**Calculated change in volume per atom and distance to the site's neighbours of point defects in crystals that contain palladium**

This table gives the change in volume per atom and distance to the site's neighbours of 17 point defects in crystals that contain palladium as calculated with r2SCAN in VASP.

| crystal | crystal structure | defect | change in volume (%) | mean distance to neighbours (Å) |
|---|---|---|---|---|
| PdPtSi2 | Pmn2_1 | 25% Co | −2.893 | 2.580 |
| AuPd | R-3m | 25% Pt, +1% biaxial strain in the (0001) plane | −1.276 | 2.829 |
| LiZrAlPd | F-43m | Ta-doped, cell of 32 atoms | −0.661 | 2.685 |
| BaPd5 | P6/mmm | K-doped, cell of 36 atoms | −0.604 | 3.402 |
| SrPd5 | P6/mmm | La-doped, cell of 36 atoms | −0.129 | 3.340 |
| Al2Pd | antifluorite | 6.25% Pt | −0.019 | 2.551 |
| LiPd7 | Fm-3m | Cu-doped, cell of 32 atoms | 0.005 | 2.736 |
| LaPd2Sb2 | P4/nmm | 12.5% Li | 0.244 | 2.709 |
| Na2PdC2 | P-3m1 | Ag-doped, cell of 30 atoms | 0.282 | 2.017 |
| ThPdSn | half-Heusler | La-doped, cell of 24 atoms | 0.410 | 3.010 |
| PdSe2 | Pa-3 | I-doped, cell of 24 atoms | 1.771 | 2.821 |
| PdS | P4_2/m | In-doped, cell of 32 atoms | 2.266 | 2.581 |
| Pd2SiGe | Pmn2_1 | 25% In | 2.286 | 2.771 |
| ScPdSb | half-Heusler | Sr-doped, cell of 24 atoms | 3.104 | 2.910 |
| NaPd3O4 | Pm-3n | Pb-doped, cell of 32 atoms | 3.365 | 2.449 |
| PdTeSe | P3m1 | I-doped, cell of 27 atoms | 3.719 | 2.772 |
| Cu3Pd | Cu3Au type | 16.7% Au | 6.620 | 2.660 |

For this set of crystals, knowing the distance to the site's neighbours says little about the change in volume per atom.